# Table: density of states near the Fermi level, density and lattice parameter a for crystals with the rock-salt structure

Calculations with vdW-DF-C09 in SIESTA gave the density of states near the Fermi level, density and lattice parameter a listed here for 13 crystals with the rock-salt structure. Unlike the other columns, the mean atomic mass needs no calculation. The formula gives it.

| crystal | DOS within 0.2 eV of the Fermi level (states/eV per atom) | mean atomic mass (u) | density (g/cm³) | a (Å) |
|---|---|---|---|---|
| BiSe | 0.74 | 144 | 8.3 | 6.1353 |
| GaBi | 0.58 | 139 | 8.8 | 5.9520 |
| InTe | 0.47 | 121 | 6.7 | 6.2245 |
| SnAs | 0.32 | 97 | 6.6 | 5.7833 |
| GaSb | 0.58 | 96 | 6.6 | 5.7743 |
| SnP | 0.31 | 75 | 5.8 | 5.5702 |
| GaSe | 0.43 | 74 | 5.9 | 5.5049 |
| NbN | 0.49 | 53 | 8.3 | 4.4002 |
| ScS | 0.50 | 39 | 3.7 | 5.1624 |
| TiSi | 0.29 | 38 | 3.9 | 5.0605 |
| ScP | 0.13 | 38 | 3.5 | 5.2648 |
| TiC | 0.15 | 30 | 5.0 | 4.3080 |
| SiC | 0.16 | 20 | 3.9 | 4.0722 |

Now compare density and mean atomic mass. Crystals with a higher density mostly have a higher mean atomic mass as well. This is a tendency, not a strict rule. Here is a case that breaks the rule. NbN has a density of 8.3 g/cm³, SnAs one of 6.6 g/cm³. So the density is higher for NbN. Its mean atomic mass is 53 u, though, and that is lower than 97 u for SnAs. The lower density of SnAs comes from roomier packing alone. Its volume per atom is 24.18 Å³, against 10.65 Å³ for NbN. This outweighs its heavier atoms. Which crystal has the highest density? It is GaBi, at 8.8 g/cm³. The lowest belongs to ScP, at 3.5 g/cm³.